**Crystals of space group Ama2 compared by formation energy, volume per atom and maximum atomic spin moment**

This table holds formation energy, volume per atom and maximum atomic spin moment for 9 crystals of space group Ama2. The values come from PBE calculations run in VASP 6.6.1.

| crystal | formation energy (eV/atom) | volume per atom (Å³) | max. spin moment of an atom (μB) |
|---|---|---|---|
| MgCoO2 | -1.629 | 12.6 | 2.53 |
| MgCuO2 | -1.481 | 12.6 | 0.56 |
| Zr2Mn3P3 | -0.615 | 16.4 | 2.81 |
| YCo3As3 | -0.437 | 16.9 | 0.00 |
| LaMn2Rh | -0.118 | 18.5 | 3.31 |
| VCu2Sn | 0.077 | 15.1 | 0.60 |
| Cr3Al4Sn6 | 0.135 | 19.8 | 2.59 |
| Ba2Mn3Ir | 0.296 | 24.1 | 3.73 |
| Ca2MgMn3 | 0.323 | 21.6 | 3.57 |

In most pairs, the crystal with the larger volume per atom also has the higher formation energy. The tendency does not hold for YCo3As3 and VCu2Sn. The volume per atom of YCo3As3 is larger, at 16.9 Å³ against 15.1 Å³, but its formation energy is lower: -0.437 eV/atom against 0.077 eV/atom. The 3 crystals that contain magnesium have a mean formation energy of -0.929 eV/atom. The others average -0.110 eV/atom.